The table that follows gathers 8 sheets that contain selenium together with their interlayer binding energy and electron affinity. The values are not measured but calculated, with r2SCAN+D3(BJ) as implemented in GPAW.

```
crystal                               form  binding energy of the two layers (J/m²)  electron affinity (eV)
HfTeSe                parallel, Se over Se                                     0.32                   4.778
SnSe2                 parallel, Se over Se                                     0.17                   5.253
Bi2TeSe2              parallel, Se over Te                                     0.31                   4.710
HfSeS              turned 180°, Se over Hf                                     0.29                   4.973
Sb2TeSe2              parallel, Se over Se                                     0.19                   4.572
Al2SeS                parallel, Se over Al                                     0.24                   3.943
GeSe2     turned 180°, Se over a deeper Se                                     0.30                   5.769
GaSe                  parallel, Se over Ga                                     0.25                   3.649
```

I can see no clear relation between interlayer binding energy and electron affinity in this table. The highest interlayer binding energy in the table belongs to HfTeSe and the lowest to SnSe2.